## Computed minimum direct gaps across crystals that contain phosphorus

This table brings together the minimum direct gaps of 13 crystals that contain phosphorus. The numbers come from calculations with G0W0@PBEsol in VASP. Before these calculations, all structures had been relaxed with LDA. Unlike the other columns, the mean atomic mass is taken straight from the formula.

<table>
<tr><th>crystal</th><th>mean atomic mass (u)</th><th>minimum direct gap (eV)</th></tr>
<tr><td>Ga3SbAsP (Imm2)</td><td>73</td><td>1.131</td></tr>
<tr><td>AlGa3SbP3 (Pmm2)</td><td>56</td><td>1.348</td></tr>
<tr><td>GaIn2P3 (Cm)</td><td>65</td><td>1.494</td></tr>
<tr><td>GaIn2P3 (Imm2)</td><td>65</td><td>1.677</td></tr>
<tr><td>BaCdPF (P4/nmm)</td><td>75</td><td>1.863</td></tr>
<tr><td>Ga4AsP3 (P-4m2)</td><td>56</td><td>1.876</td></tr>
<tr><td>Al3SbAsP (Imm2)</td><td>51</td><td>1.884</td></tr>
<tr><td>Al2GaInP4 (Pm)</td><td>45</td><td>2.184</td></tr>
<tr><td>CsBa2PI2 (P-6m2)</td><td>115</td><td>2.209</td></tr>
<tr><td>GaP (wurtzite)</td><td>50</td><td>2.231</td></tr>
<tr><td>GaAlP2 (P-4m2)</td><td>40</td><td>2.244</td></tr>
<tr><td>GaP (zinc blende)</td><td>50</td><td>2.998</td></tr>
<tr><td>ScGa2PO7 (Cm)</td><td>30</td><td>6.520</td></tr>
</table>

As a rule, though not without exceptions, a crystal with a larger minimum direct gap in this table has a lower mean atomic mass. Not every crystal fits, though. CsBa2PI2 has a minimum direct gap of 2.209 eV against 1.348 eV for AlGa3SbP3, but its mean atomic mass, at 115 u, is higher than the 56 u of AlGa3SbP3. Take Al2GaInP4 and CsBa2PI2. Their minimum direct gap is almost the same, 2.184 eV and 2.209 eV, but the mean atomic mass comes out clearly different, 45 u and 115 u.